The table lists the transverse speed of sound, volume per atom, bulk modulus and Poisson's ratio of 9 crystals of space group C2, calculated with SevenNet-l3i5 in SevenNet 0.13.0.

\begin{tabular}{lrrrr}
\hline
crystal & transverse speed of sound (km/s) & volume per atom (Å³) & bulk modulus (GPa) & Poisson's ratio \\
\hline
Si3Ge3N8 & 5.08 & 10.63 & 211 & 0.2628 \\
Mg3ZnGe4O12 & 3.62 & 11.38 & 110 & 0.2704 \\
ZrHfN2 & 3.44 & 11.95 & 253 & 0.2919 \\
YScTa2O8 & 2.87 & 11.99 & 150 & 0.3259 \\
Al3BiAs2O12 & 2.08 & 15.17 & 27 & 0.2422 \\
Si2GeSnO8 & 2.64 & 16.27 & 14 & -0.0176 \\
TaNb5Al4Mo6 & 2.96 & 16.50 & 184 & 0.3237 \\
HfSi5Ge6 & 2.12 & 22.73 & 73 & 0.3717 \\
VSn3Se2S6 & 1.97 & 24.31 & 33 & 0.2864 \\
\hline
\end{tabular}

There is a tendency for the transverse speed of sound to be lower in crystals whose volume per atom is larger. One exception is TaNb5Al4Mo6. Its volume per atom is larger than that of Al3BiAs2O12 (16.50 Å³ against 15.17 Å³), but its transverse speed of sound, 2.96 km/s, is higher than that of Al3BiAs2O12, 2.08 km/s. The volume per atom is largest for VSn3Se2S6 (24.31 Å³) and smallest for Si3Ge3N8 (10.63 Å³).